In the following table, 12 crystals of space group C2/m are compared by their maximum zone-centre phonon frequency without LO shift, density and Young's modulus, as calculated with PET-OMAD-S in UPET.

| crystal | max. phonon at Γ, no LO shift (cm⁻¹) | density (g/cm³) | Young's modulus (GPa) |
|---|---|---|---|
| Sr2Nb2O7 | 841.9 | 4.1 | 64 |
| CoHgPd2O4 | 678.3 | 8.7 | 118 |
| GaInS3 | 372.0 | 4.3 | 64 |
| Hf3Ta2N5 | 584.8 | 14.6 | 328 |
| Tl2BiSbS4 | 238.1 | 7.1 | 57 |
| Hf8C3N3 | 664.8 | 13.3 | 304 |
| Sn4TeSe2S | 166.7 | 6.2 | 60 |
| ZrTiSn2S8 | 336.2 | 4.0 | 62 |
| Na2LiCo3O6 | 598.7 | 5.1 | 233 |
| Sc2GaBiN4 | 612.0 | 7.2 | 223 |
| Ta3Nb2C5 | 666.5 | 11.9 | 378 |
| Ca6InAu | 191.3 | 3.5 | 33 |

Among these crystals, Ta3Nb2C5 shows the highest Young's modulus (378 GPa), while Ca6InAu shows the lowest (33 GPa). In most cases, a crystal with a higher Young's modulus than another also has the higher density of the two.

Against this tendency, the density of Sr2Nb2O7 is lower than that of Tl2BiSbS4, 4.1 g/cm³ as opposed to 7.1 g/cm³, even though Sr2Nb2O7 has the higher Young's modulus of the two (64 GPa as opposed to 57 GPa). Similarly, GaInS3 has a higher Young's modulus than Sn4TeSe2S (64 GPa and 60 GPa, respectively), whereas its density is lower, at 4.3 g/cm³ against 6.2 g/cm³ for Sn4TeSe2S. The 3 crystals that contain nitrogen have a mean Young's modulus of 285 GPa, compared with 119 GPa for the rest.